# Maximum shift of a host atom and outward shift of the neighbours for a set of point defects in crystals that contain silicon: calculated values

Calculations with PET-MAD-S 1.6 in UPET were carried out for 10 point defects in crystals that contain silicon. The table gives the resulting maximum shift of a host atom and outward shift of the neighbours.

| crystal | crystal structure | defect | max. shift of a host atom (Å) | mean outward shift of neighbours (Å) |
|---|---|---|---|---|
| TiSiGeC | P3m1 | Si vacancy, cell of 35 atoms | 0.422 | 0.066 |
| WSi2 | I4/mmm | W-on-Si antisite, −0.5% biaxial strain in the (001) plane, cell of 27 atoms | 0.058 | 0.031 |
| ZrTi3Si3Ge | Pm | Si vacancy (site 2 of 3), cell of 31 atoms | 0.146 | -0.018 |
| SiGe3 | Imm2 | Si-on-Ge antisite (next to 2 Ge and 2 Si), cell of 32 atoms | 0.039 | -0.036 |
| PtRuSiGe | P2_1 | Si vacancy, cell of 31 atoms | 0.210 | -0.040 |
| Co3IrSi3Ge | R3 | Si-on-Ir antisite, cell of 32 atoms | 0.293 | -0.046 |
| TiWSi2 | Imm2 | Ti vacancy, cell of 31 atoms | 0.139 | -0.060 |
| RuSi | CsCl type | Ru vacancy, cell of 31 atoms | 0.093 | -0.093 |
| Si5Ge | Pm | Ge vacancy (site 2 of 2), cell of 23 atoms | 0.210 | -0.113 |
| Si2Ge7Sn | R3m | Sn vacancy, cell of 39 atoms | 0.513 | -0.437 |

Sorting the crystals by maximum shift of a host atom does not bring out any consistent trend in the outward shift of the neighbours. The largest outward shift of the neighbours in the table belongs to the Si vacancy in TiSiGeC (0.066 Å), the smallest to the Sn vacancy in Si2Ge7Sn (-0.437 Å).